Survey of substitution energy and change in volume per atom across germanium-doped crystals

Calculations with PBE in the unnamed code give the substitution energy and change in volume per atom of 14 germanium-doped crystals. The table collects the results.

| crystal | crystal structure | defect | substitution energy (eV) | change in volume (%) |
|---|---|---|---|---|
| Cs3Sb2Br9 | P-3m1 | Ge-doped, cell of 28 atoms | 0.70 | -2.74 |
| In3SbAs2 | Pm | Ge-doped, cell of 24 atoms | 0.69 | -1.75 |
| BaCaSb4 | Pm | Ge-doped, cell of 24 atoms | 0.19 | -0.96 |
| InAg6Sn | Pmm2 | Ge-doped, cell of 32 atoms | 0.19 | -0.90 |
| FeReAs | P-62m | Ge-doped, cell of 27 atoms | -0.02 | -0.07 |
| Co4NiSi10 | R-3m | Ge-doped, cell of 45 atoms | 0.63 | 0.56 |
| TiPt3Si4 | Pm | Ge-doped, cell of 32 atoms | 0.28 | 0.69 |
| SrSi2 | P4_132 | Ge-doped, cell of 24 atoms | -0.08 | 0.71 |
| ZrPt3Si4 | Pm | Ge-doped, cell of 32 atoms | 0.15 | 0.75 |
| LiRh2Si2 | P4/mbm | Ge-doped, cell of 30 atoms | 0.67 | 0.79 |
| CoSi2 | fluorite | Ge-doped, cell of 24 atoms | 0.73 | 0.99 |
| Co3NiSi8 | Pmmm | Ge-doped, cell of 24 atoms | 0.73 | 1.01 |
| GaN | wurtzite | Ge-doped, cell of 36 atoms | 2.08 | 1.07 |
| AlBSb2 | R3m | Ge-doped, cell of 28 atoms | -0.97 | 3.72 |

Among these crystals, the substitution energy of Ge-doped GaN is highest, namely 2.08 eV. That of Ge-doped AlBSb2 is lowest, namely -0.97 eV. In this table, the change in volume per atom and the substitution energy show no clear relation.

We treat neutral defects only. The energies assume that atoms are exchanged with the pure elements.